## Calculated values: elastic constant C12 and Young's modulus of crystals that contain carbon

The table lists the elastic constant C12 and Young's modulus of 10 crystals that contain carbon, calculated with GFN1-xTB in tblite.

```
crystal     structure  C12 (GPa)  Young's modulus (GPa)
Ge5Sn2C           R3m       61.7                     63
Si3Ge4Sn2C        R3m       66.0                     68
NbSi3C4         P-4m2       72.0                    210
Ge5Sn2C          P3m1       78.3                     42
Si7GeSnC7        P3m1       92.2                    237
SiC              R-3m      105.6                    309
TaSi4C5           R3m      121.4                    247
SiC4             R-3m      125.3                    589
Si7SnC8          P3m1      126.9                    313
Ti2C            Fd-3m      159.2                    213
```

Of all entries, the highest Young's modulus belongs to SiC4 (589 GPa) and the lowest Young's modulus to Ge5Sn2C (P3m1) (42 GPa). The elastic constant C12 and the Young's modulus tend to rise together in this table. One departure from the trend concerns Ti2C and SiC. The elastic constant C12 is 159.2 GPa for Ti2C and 105.6 GPa for SiC, while the Young's modulus is 213 GPa and 309 GPa respectively, so the Young's modulus of Ti2C is lower. Another counterexample is Ge5Sn2C (P3m1), whose elastic constant C12 is higher than that of Si3Ge4Sn2C (78.3 GPa against 66.0 GPa), while its Young's modulus, at 42 GPa, is lower than the 68 GPa of Si3Ge4Sn2C. The elastic constant C12 hardly distinguishes SiC4 from Si7SnC8, at 125.3 GPa and 126.9 GPa, whereas the Young's modulus differs clearly: 589 GPa against 313 GPa. The 4 crystals that contain germanium have a mean Young's modulus of 102 GPa. For the others, the mean is 314 GPa.